The table below lists 7 arsenic-doped crystals with their density of states near the Fermi level, distance to the site's neighbours, change in volume per atom and substitution energy. All values were calculated with r2SCAN+D3(BJ) in the unnamed plane-wave code.

<table>
<tr><th>crystal</th><th>crystal structure</th><th>defect</th><th>DOS within 0.4 eV of the Fermi level (states/eV per atom)</th><th>mean distance to neighbours (Å)</th><th>change in volume (%)</th><th>substitution energy (eV)</th></tr>
<tr><td>Pt3SnSe6S2</td><td>P3m1</td><td>As-doped, cell of 48 atoms</td><td>0.1</td><td>2.494</td><td>-1.1</td><td>0.5</td></tr>
<tr><td>TaSe2</td><td>P-6m2</td><td>As-doped, cell of 36 atoms</td><td>0.6</td><td>2.554</td><td>-0.5</td><td>1.6</td></tr>
<tr><td>TiPdMoS6</td><td>Cm</td><td>As-doped, cell of 27 atoms</td><td>0.2</td><td>2.558</td><td>1.0</td><td>1.2</td></tr>
<tr><td>WMo2SnTe8</td><td>Pm</td><td>As-doped, cell of 24 atoms</td><td>0.4</td><td>2.570</td><td>-1.6</td><td>0.5</td></tr>
<tr><td>NbMoS4</td><td>Cm</td><td>As-doped, cell of 36 atoms</td><td>0.5</td><td>2.572</td><td>-0.1</td><td>2.1</td></tr>
<tr><td>ZrTiSe4</td><td>P2/m</td><td>As-doped, cell of 24 atoms</td><td>0.2</td><td>2.603</td><td>-1.5</td><td>1.9</td></tr>
<tr><td>ZrSnSe2S2</td><td>P2/m</td><td>As-doped, cell of 24 atoms</td><td>0.2</td><td>2.724</td><td>-1.0</td><td>1.8</td></tr>
</table>

Crystals with a higher substitution energy mostly have a larger distance to the site's neighbours as well. As-doped TaSe2 and As-doped WMo2SnTe8 go against this tendency. With a substitution energy of 1.6 eV, As-doped TaSe2 is above As-doped WMo2SnTe8 (0.5 eV), while the distance to the site's neighbours of As-doped TaSe2, 2.554 Å, is smaller than that of As-doped WMo2SnTe8, 2.570 Å. If you take only the 3 crystals that contain tin, the mean substitution energy is 0.9 eV, compared with 1.7 eV for the rest. The defect energies are for neutral defects, with atoms exchanged with the pure elements.